### Young's modulus, mean nearest-neighbour distance and formation energy of crystals of four elements

We calculated the Young's modulus, mean nearest-neighbour distance and formation energy of 11 crystals of four elements. The method was PET-MAD-S 1.6. The program was UPET 0.3.1. The results are collected in the table below.

\begin{tabular}{lrrr}
\hline
crystal & Young's modulus (GPa) & mean nearest-neighbour distance (Å) & formation energy (eV/atom) \\
\hline
Y3Al2InN6 (Cm) & 150.64 & 2.051 & -1.345 \\
Ti2WSnS8 (C2/m) & 71.03 & 2.430 & -1.026 \\
Be3CdSeS3 (Amm2) & 92.83 & 2.211 & -0.931 \\
AlGa4InN6 (Cm) & 252.80 & 1.941 & -0.708 \\
TaNbGeSe (P1) & 239.04 & 2.616 & -0.502 \\
MgZn2AsP (P3m1) & 83.27 & 2.521 & -0.445 \\
In10Sb3As6P (P1) & 61.58 & 2.655 & -0.319 \\
Al3GaSb3As (R3m) & 75.69 & 2.569 & -0.309 \\
In4BiSbP2 (Pm) & 60.64 & 2.663 & -0.201 \\
In4SbAsN2 (Pmm2) & 75.16 & 2.354 & 0.047 \\
Si2Ge3Sn2C (R3m) & 105.92 & 2.296 & 0.264 \\
\hline
\end{tabular}

The mean nearest-neighbour distance and the Young's modulus tend to move in opposite directions. Where the mean nearest-neighbour distance is larger, the Young's modulus is usually lower. A few crystals may not follow this. Be careful with this trend. For TaNbGeSe, the mean nearest-neighbour distance is 2.616 Å and the Young's modulus is 239.04 GPa. For In4SbAsN2, the mean nearest-neighbour distance is 2.354 Å and the Young's modulus is 75.16 GPa. Here the larger mean nearest-neighbour distance comes with a Young's modulus that is higher.

Let us compare averages. The 4 crystals that contain antimony have a mean Young's modulus of 68.27 GPa. The rest have a mean Young's modulus of 142.22 GPa. Let us start with the Young's modulus. AlGa4InN6 has the highest Young's modulus in the table, at 252.80 GPa. In4BiSbP2 has the lowest, at 60.64 GPa.